Each row of the table is one of 11 sheets that contain tin. The columns give band gap, ionisation energy and electron affinity, calculated with r2SCAN and the program VASP 6.6.1. Before these calculations, all structures had been relaxed with PBE.

```
crystal     band gap (eV)  ionisation energy (eV)  electron affinity (eV)
GeSnSb4Te8          0.668                    4.87                     4.2
PtSnSe4             1.078                    5.82                     4.7
PtSnS4              1.481                    6.44                     5.0
Pt2SnS6             2.184                    6.70                     4.5
TiSnS4              0.360                    6.74                     6.4
GeSnS4              1.254                    6.86                     5.6
ZrSnS4              0.594                    6.93                     6.3
MgSnBr6             2.459                    7.70                     5.2
SnPbF8              2.932                   10.86                     7.9
GeSnF8              4.729                   11.23                     6.5
TiSnF8              4.274                   11.26                     7.0
```

The band gap ranges from 0.360 eV for TiSnS4 to 4.729 eV for GeSnF8. So GeSnF8 has the largest value, and TiSnS4 has the smallest. A tendency appears when we sort by the band gap. As the band gap becomes larger, the ionisation energy mostly becomes higher. An example against the trend is PtSnS4 compared with ZrSnS4. With 1.481 eV against 0.594 eV, PtSnS4 has the larger band gap. Its ionisation energy, however, is lower: 6.44 eV against 6.93 eV. Next, compare PtSnSe4 with TiSnS4. This comparison also goes against the tendency. The band gap is 1.078 eV for PtSnSe4 and 0.360 eV for TiSnS4, so the band gap of PtSnSe4 is larger. The ionisation energy is 5.82 eV for PtSnSe4 and 6.74 eV for TiSnS4. Thus the ionisation energy of PtSnSe4 is lower than that of TiSnS4. Consider only the 3 crystals that contain fluorine. Their mean band gap comes to 3.978 eV. The remaining crystals give a mean of 1.260 eV.